### Computed volume per atom and density for crystals of space group P2_1/m

Calculations with r2SCAN+rVV10, carried out in VASP, provide the volume per atom and density of the 12 crystals of space group P2_1/m listed in the table below. The column for the mean atomic mass is derived from the formula of each crystal rather than from the calculations.

```
crystal	volume per atom (Å³)	density (g/cm³)	mean atomic mass (u)
HfS2	19.71	6.8	80.9
Al6Se7	21.18	4.3	55.0
W2Se3S	20.07	8.8	106.1
ZrS3	20.90	3.7	46.9
TiS3	18.56	3.2	36.0
Mo2SeS3	18.77	5.4	61.2
WMoSe4	21.28	7.7	99.3
PbTeO3	17.03	7.5	76.6
HfS3	20.33	5.6	68.7
CrCoS2Br2	20.87	4.4	55.8
In6Se7	25.83	6.1	95.5
WMoTe3Se	24.66	8.3	123.6
```

The density and the mean atomic mass tend to increase together: crystals with a higher density mostly show a higher mean atomic mass. PbTeO3 departs from this tendency: its density is higher than that of In6Se7 (7.5 g/cm³ against 6.1 g/cm³), yet its mean atomic mass is lower (76.6 u against 95.5 u).

The lower density of In6Se7 compared with PbTeO3 follows entirely from the space its atoms occupy. The volume per atom of In6Se7 is 25.83 Å³, whereas that of PbTeO3 is 17.03 Å³, and this difference outweighs the heavier atoms of In6Se7, since density equals mean atomic mass divided by volume per atom. A mean density of 8.3 g/cm³ is found for the 3 crystals that contain tungsten, compared with 5.2 g/cm³ for the rest of the table. In the sequence TiS3 3.2 g/cm³, ZrS3 3.7 g/cm³, HfS3 5.6 g/cm³, where only one element changes down a group, each step brings a rise in the density.